## Films with (001) faces: minimum direct gap, mean nearest-neighbour distance and ionisation energy

Here we look at 9 films with (001) faces. For each of them the table gives the minimum direct gap, mean nearest-neighbour distance and ionisation energy, calculated with r2SCAN in VASP 6.6.1.

| crystal | crystal structure | film | minimum direct gap (eV) | mean nearest-neighbour distance (Å) | ionisation energy (eV) |
|---|---|---|---|---|---|
| CsCl(001) | rock salt | 14.2 Å | 5.4 | 3.47 | 6.1 |
| CsI(001) | rock salt | 11.7 Å | 4.5 | 3.87 | 5.7 |
| CsBaI3(001) | Pnma | 10.1 Å | 4.2 | 3.53 | 5.8 |
| Na2AgCl3(001) | – | 8 Å, Na at the surface | 4.1 | 2.72 | 5.1 |
| SiGeO4(001) | C2 | 6.3 Å | 3.6 | 1.62 | 8.4 |
| CdCl2(001) | Pnnm | 7.8 Å | 3.5 | 2.52 | 8.1 |
| Ta2ZnO6(001) | P4_2/mnm | 13.7 Å | 3.1 | 1.92 | 7.7 |
| BaSe(001) | rock salt | 10.0 Å | 2.4 | 3.28 | 4.4 |
| AgReO4(001) | I4_1/a | 8.7 Å | 2.3 | 1.87 | 7.4 |

The ionisation energy ranges from 4.4 eV for BaSe(001) to 8.4 eV for SiGeO4(001). There is a tendency in the table for the ionisation energy to be lower where the mean nearest-neighbour distance is larger. We should not read too much into this tendency. For CsCl(001) the mean nearest-neighbour distance is 3.47 Å and for Na2AgCl3(001) it is 2.72 Å, so CsCl(001) has the larger mean nearest-neighbour distance. Its ionisation energy, however, is higher, at 6.1 eV against 5.1 eV. CsI(001) and BaSe(001) also go against the tendency. CsI(001) has the larger mean nearest-neighbour distance of the two, 3.87 Å compared with 3.28 Å, but its ionisation energy of 5.7 eV is higher than the 4.4 eV of BaSe(001). Among the crystals, 3 contain oxygen. Their mean ionisation energy is 7.8 eV, against 5.9 eV for the other crystals.